### The minimum direct gaps of crystals of three elements

Calculations with LDA in GPAW 26.7.0 provided the minimum direct gaps of 18 crystals of three elements, which are listed in the table below. The structures were taken from an earlier relaxation with PBEsol. The mean atomic mass follows from the chemical formula, so it does not depend on the calculations.

| crystal | structure | minimum direct gap (eV) | mean atomic mass (u) |
|---|---|---|---|
| Cd7HgSe8 | Cm | 0.18 | 101.2 |
| Cs4HgP2 | R-3m | 0.99 | 113.5 |
| CsInSe3 | P2_1/c | 1.25 | 96.9 |
| MoTeO6 | P4mm | 1.27 | 39.9 |
| BiVO4 | P4/nbm | 1.30 | 54.0 |
| Bi2SeO2 | I4/mmm | 1.42 | 105.8 |
| Ta3SbO10 | P4mm | 1.56 | 58.9 |
| Cs2SeBr6 | Fm-3m | 1.96 | 91.6 |
| AgBiF4 | Pmn2_1 | 2.03 | 65.5 |
| Hf3Si3N8 | P-6 | 2.31 | 52.3 |
| AlGa5N6 | P3m1 | 2.33 | 38.3 |
| NbPO5 | Pnma | 2.33 | 29.1 |
| Si5PbN8 | I-4 | 2.38 | 32.8 |
| BaTa2O6 | Pbam | 3.44 | 66.1 |
| ZrHfO4 | Pc | 4.10 | 55.6 |
| Si5GeN8 | Pm | 4.11 | 23.2 |
| YAl3O6 | R3 | 5.00 | 26.6 |
| AlBO3 | R-3c | 5.82 | 17.2 |

The largest minimum direct gap in the table belongs to AlBO3 (5.82 eV), the smallest to Cd7HgSe8 (0.18 eV). Crystals with a higher mean atomic mass tend to have a smaller minimum direct gap. One counterexample is BaTa2O6, whose mean atomic mass of 66.1 u is higher than that of MoTeO6 (39.9 u). Its minimum direct gap of 3.44 eV is nevertheless larger than the 1.27 eV found for MoTeO6. Splitting the table by whether the crystals contain aluminium gives a mean minimum direct gap of 4.38 eV for those 3 and 2.04 eV for the rest.